### Table of density and volume per atom: crystals that contain phosphorus

The table lists density and volume per atom for 13 crystals that contain phosphorus, calculated with MACE-MPA-0 in MACE. Mean atomic masses are fixed by the formulas and need no calculation.

| crystal | structure | density (g/cm³) | mean atomic mass (u) | volume per atom (Å³) |
|---|---|---|---|---|
| Mg2Ni3P | R-3m | 5.5 | 42.61 | 12.9 |
| Al3In2As4P | Cm | 4.3 | 64.12 | 25.0 |
| AlInAsP | Pmn2_1 | 4.1 | 61.92 | 24.8 |
| AlGa3Bi3P | Pmm2 | 6.3 | 111.76 | 29.4 |
| Al2Ga2Sb3P | R3m | 4.4 | 73.71 | 27.6 |
| Rb2Ti2Cu2P3N | Fmm2 | 3.6 | 50.07 | 23.3 |
| Ga2AsP | Pmc2_1 | 4.6 | 61.34 | 22.3 |
| Sc2AlP3 | P-6m2 | 3.2 | 34.97 | 18.2 |
| Ag5PS4Cl2 | Amm2 | 4.7 | 64.12 | 22.6 |
| Be3InAs2P | P-6m2 | 4.5 | 46.10 | 17.1 |
| CrGaP | P-62m | 6.3 | 50.90 | 13.5 |
| In5P4N | R3m | 4.8 | 71.20 | 24.4 |
| AlGa4AsP4 | Imm2 | 3.9 | 50.47 | 21.4 |

- Volume per atom ranges from 12.9 Å³ for Mg2Ni3P to 29.4 Å³ for AlGa3Bi3P.
- The mean atomic mass is mostly higher where the volume per atom is larger.
- Rb2Ti2Cu2P3N and Ga2AsP break the pattern. The volume per atom of Rb2Ti2Cu2P3N is larger (23.3 Å³ against 22.3 Å³), but its mean atomic mass is lower (50.07 u against 61.34 u).
- For the 6 crystals that contain aluminium, the mean volume per atom comes to 24.4 Å³. The remaining crystals give 19.4 Å³.